Crystals that contain carbon compared by formation energy, density and volume per atom

Calculations with SevenNet-0 in SevenNet give the formation energy, density and volume per atom shown here. The set holds 8 crystals that contain carbon. Mean atomic mass needs no calculation. The formula alone gives it. Calculations of this kind do not show whether all of these crystals can be made. Some exist only on paper.

| crystal | formation energy (eV/atom) | mean atomic mass (u) | density (g/cm³) | volume per atom (Å³) |
|---|---|---|---|---|
| Ti4CN3 (Cmmm) | -1.6057 | 30.69 | 5.24 | 9.73 |
| TiW2CN2 (P-6m2) | -0.5368 | 75.93 | 12.21 | 10.33 |
| Si7GeC8 (Cm) | -0.1925 | 22.83 | 3.54 | 10.71 |
| ZrTiCN (R3m) | -1.3089 | 41.28 | 6.03 | 11.37 |
| HfAl4C4 (P-3m1) | -0.3393 | 37.16 | 5.22 | 11.83 |
| ZrHfCN (P4/mmm) | -1.3928 | 73.93 | 9.86 | 12.45 |
| Si8Pb5C (R3m) | 0.4236 | 90.91 | 6.57 | 22.99 |
| GeSnPb4C2 (P3m1) | 0.9388 | 130.52 | 8.35 | 25.95 |

Look at volume per atom and mean atomic mass side by side. A larger volume per atom usually comes with a higher mean atomic mass. One exception is HfAl4C4 compared with TiW2CN2. The volume per atom of HfAl4C4 is larger (11.83 Å³ against 10.33 Å³). Its mean atomic mass, 37.16 u, is still lower than the 75.93 u of TiW2CN2.